The table below collects the band gap, formation energy and mean nearest-neighbour distance for 13 crystals of space group Pmm2 that contain oxygen, computed with PBE in VASP 6.6.1.

| crystal | band gap (eV) | formation energy (eV/atom) | mean nearest-neighbour distance (Å) |
|---|---|---|---|
| CaZnCu4O6 | 0.0 | -1.074 | 1.96 |
| GeSn3O8 | 0.5 | -1.598 | 2.00 |
| LaCoSO2 | 0.0 | -1.770 | 2.09 |
| ZrNb2Pb3O9 | 0.0 | -2.165 | 2.16 |
| Li2TiWO6 | 1.3 | -2.387 | 1.84 |
| Sr2NbSbO6 | 0.7 | -2.402 | 2.07 |
| HfV3O8 | 0.0 | -2.548 | 1.87 |
| KZr2BiO6 | 3.3 | -2.624 | 2.16 |
| Hf2SiSnO8 | 3.4 | -2.663 | 1.81 |
| ZrHfSiSnO8 | 3.4 | -2.723 | 1.85 |
| KLaTi2O6 | 2.1 | -3.070 | 2.07 |
| Hf3SiO8 | 2.8 | -3.105 | 1.90 |
| Ba2HfTiO6 | 2.4 | -3.232 | 2.16 |

Averaging the band gap over the 3 crystals that contain silicon gives 3.2 eV. Over the others it gives 1.0 eV. Broadly, crystals with a larger band gap have a lower formation energy, though not every pair follows this. Not every pair fits. With 3.4 eV, Hf2SiSnO8 has a larger band gap than Ba2HfTiO6 (2.4 eV), and still its formation energy of -2.663 eV/atom is higher than that of Ba2HfTiO6, -3.232 eV/atom. If you put KZr2BiO6 next to KLaTi2O6, you see the tendency fail again. The band gap of KZr2BiO6 is larger (3.3 eV against 2.1 eV), but its formation energy (-2.624 eV/atom) is higher than that of KLaTi2O6 (-3.070 eV/atom). These are calculations, so they do not show whether every crystal here can be made. A few exist only on paper.